Crystals that contain nitrogen: formation energy and mean nearest-neighbour distance

This memo reports formation energy and mean nearest-neighbour distance for 11 crystals that contain nitrogen. All values come from PET-OMat-S calculations in UPET 0.3.1.

| crystal | structure | formation energy (eV/atom) | mean nearest-neighbour distance (Å) |
|---|---|---|---|
| NbCrSi4N6 | P-3m1 | −0.32 | 1.9740 |
| AlIn2N3 | P3m1 | −0.36 | 2.0352 |
| Nb3CN | R3m | −0.70 | 2.1937 |
| Zr3Si3N8 | P-6 | −1.14 | 1.8436 |
| TaV4N5 | P-6m2 | −1.19 | 2.0922 |
| TiTa2N3 | P-6 | −1.31 | 2.0779 |
| Sc5In2N7 | R-3m | −1.32 | 2.2789 |
| ZrTiV2N4 | Pmm2 | −1.36 | 2.0902 |
| Zr5C2N3 | C2/m | −1.50 | 2.3044 |
| Sc7InN8 | P2/m | −1.68 | 2.2504 |
| Zr5TiN6 | C2/m | −1.78 | 2.2446 |

At −0.32 eV/atom, the formation energy of NbCrSi4N6 is the highest in the set. Zr5TiN6 has the lowest, −1.78 eV/atom. In general, where the formation energy is higher, the mean nearest-neighbour distance is smaller. The trend fails for Nb3CN against TiTa2N3: Nb3CN leads in formation energy (−0.70 eV/atom against −1.31 eV/atom), but its mean nearest-neighbour distance is larger (2.1937 Å against 2.0779 Å). The mean formation energy is −1.45 eV/atom over the 4 crystals that contain zirconium and −0.98 eV/atom over the others.